Calculations with PBE in SIESTA give the surface energy and density of states near the Fermi level of 9 films with (001) faces that contain carbon, collected in the table below.

```
crystal       crystal structure    film  surface energy (J/m²)  DOS within 0.2 eV of the Fermi level (states/eV per atom)
ZrC(001)              rock salt  14.1 Å                   1.68                                                       0.16
Hf3CN2(001)              I4/mmm  13.8 Å                   1.30                                                       0.24
ZrHf2C3(001)               Immm  14.9 Å                   3.66                                                       0.32
TaC(001)              rock salt  17.9 Å                   1.61                                                       0.33
NbC(001)              rock salt  13.4 Å                   1.46                                                       0.34
VC(001)               rock salt  18.8 Å                   1.30                                                       0.56
TaNb2C3(001)               Immm   4.8 Å                   3.19                                                       0.60
HfTa2C3(001)               Immm   4.8 Å                   3.95                                                       0.67
Sr2AuC(001)                Cmcm   7.5 Å                   0.64                                                       1.33
```

Knowing the density of states near the Fermi level of a crystal here says little about its surface energy. Looking at density of states near the Fermi level alone, Sr2AuC(001) leads with 1.33 states/eV per atom, and ZrC(001) trails with 0.16 states/eV per atom.